**Computed density, band gap and lattice parameter a of crystals of space group Fm-3m that contain bromine**

We calculated the density, band gap and lattice parameter a of 16 crystals of space group Fm-3m that contain bromine. The method was r2SCAN, and the program was VASP. The results are in the table. Unlike the other columns, the mean atomic mass was not computed. It was derived from the formula. Whether each crystal can be made was not settled by these calculations. Some are paper crystals only.

| crystal | density (g/cm³) | band gap (eV) | mean atomic mass (u) | a (Å) |
|---|---|---|---|---|
| Cs3LaBr6 | 3.4 | 4.736 | 102 | 12.627 |
| Cs3SbBr6 | 3.6 | 3.166 | 100 | 12.316 |
| Cs3InBr6 | 3.7 | 3.393 | 99 | 12.073 |
| Cs2NaYBr6 | 3.9 | 4.739 | 86 | 11.330 |
| Rb2AgBiBr6 | 4.5 | 1.626 | 97 | 11.278 |
| Cs2SnBr6 | 4.3 | 1.818 | 96 | 10.977 |
| Rb2CuPbBr6 | 4.7 | 0.000 | 92 | 10.954 |
| K2CuSbBr6 | 3.9 | 0.478 | 74 | 10.816 |
| Cs2MoBr6 | 4.4 | 0.000 | 93 | 10.810 |
| Rb2SnBr6 | 4.1 | 1.680 | 85 | 10.753 |
| K2SnBr6 | 3.7 | 1.607 | 75 | 10.635 |
| K2ReBr6 | 4.3 | 1.598 | 83 | 10.452 |
| Cs2TeBrF6 | 4.0 | 0.000 | 59 | 9.956 |
| K2TeBrF6 | 2.8 | 0.000 | 40 | 9.811 |
| Cs2SeBrF6 | 4.0 | 0.000 | 54 | 9.637 |
| Cs2SBrF6 | 3.8 | 0.000 | 49 | 9.505 |

Band gap and lattice parameter a tended to rise together. A larger band gap usually came with a larger lattice parameter a. K2ReBr6 went against this. Its band gap was larger than that of Rb2CuPbBr6 (1.598 eV against 0.000 eV). Yet its lattice parameter a was smaller: 10.452 Å against 10.954 Å. The mean band gap was 0.000 eV for the 4 crystals that contain fluorine. It was 2.070 eV for all other crystals.